**Computed extinction coefficient at 193 nm and lattice parameter b of crystals of space group Amm2**

We calculate the extinction coefficient at 193 nm and lattice parameter b of 8 crystals of space group Amm2 with PBEsol, using VASP, and collect the results in the table below.

```
crystal    extinction coefficient at 193 nm   b (Å)
TlSbF8                                 0.57  6.5382
Zr2TiMoN2                              2.24  7.6179
Zr2HfTiN2                              2.00  7.6183
Zr2TiNbN2                              2.21  7.6200
AlAgS2                                 1.96  7.6261
Ba3PbO4                                0.78  7.8141
AlAgSe2                                2.09  8.1427
AlAgTe2                                2.08  8.7691
```

Comparing the lattice parameter b with the extinction coefficient at 193 nm, we see no consistent pattern. The largest value of the extinction coefficient at 193 nm belongs to Zr2TiMoN2 (2.24) and the smallest to TlSbF8 (0.57).